**Crystals of the CsCl type: lattice parameter a and density**

Calculated lattice parameter a and density are tabulated for 9 crystals of the CsCl type. Calculations were done with r2SCAN in VASP 6.6.1. The mean atomic mass is not a calculated result. It follows from the formula.

| crystal | a (Å) | density (g/cm³) | mean atomic mass (u) |
|---|---|---|---|
| GaN | 2.70 | 7.1 | 41.9 |
| MnAs | 3.21 | 6.5 | 64.9 |
| RbZn | 4.36 | 3.0 | 75.4 |
| VI | 3.68 | 6.0 | 88.9 |
| SrCd | 4.05 | 5.0 | 100.0 |
| AlIr | 2.99 | 13.6 | 109.6 |
| AlPt | 3.06 | 12.8 | 111.0 |
| LaAg | 3.81 | 7.4 | 123.4 |
| PdOs | 3.08 | 16.9 | 148.3 |

At 4.36 Å, the lattice parameter a of RbZn is the largest in the table. The smallest is that of GaN, at 2.70 Å. A larger lattice parameter a mostly goes with a lower density here. Compare PdOs (lattice parameter a 3.08 Å, density 16.9 g/cm³) with GaN (lattice parameter a 2.70 Å, density 7.1 g/cm³). PdOs has the larger lattice parameter a, yet the higher density.